The following 9 crystals of space group P3m1 are shown with mean nearest-neighbour distance and formation energy. The calculations used rev-vdW-DF2 and were run in VASP.

| crystal | mean nearest-neighbour distance (Å) | formation energy (eV/atom) |
|---|---|---|
| Ti2NbSe4S2 | 2.51 | -1.16 |
| Ti4Te7Se | 2.75 | -0.66 |
| VMoTeSe2S | 2.51 | -0.65 |
| GeSn2Se3S3 | 2.61 | -0.34 |
| Ga5InAs6 | 2.49 | -0.28 |
| Ga2PI | 2.65 | -0.22 |
| Si7SnC4 | 2.00 | 0.13 |
| WSiC2 | 1.94 | 0.22 |
| Ti7SiC8 | 1.91 | 0.28 |

Ti7SiC8 has the highest formation energy in the table, 0.28 eV/atom. Ti2NbSe4S2 has the lowest formation energy, -1.16 eV/atom. Where the mean nearest-neighbour distance is larger, the formation energy is mostly lower. One exception is Ga2PI against Ti2NbSe4S2. Ga2PI has the larger mean nearest-neighbour distance (2.65 Å against 2.51 Å), but its formation energy is higher: -0.22 eV/atom against -1.16 eV/atom. Ti2NbSe4S2 and Ga5InAs6 have nearly the same mean nearest-neighbour distance, 2.51 Å and 2.49 Å. Their formation energy differs clearly, -1.16 eV/atom against -0.28 eV/atom.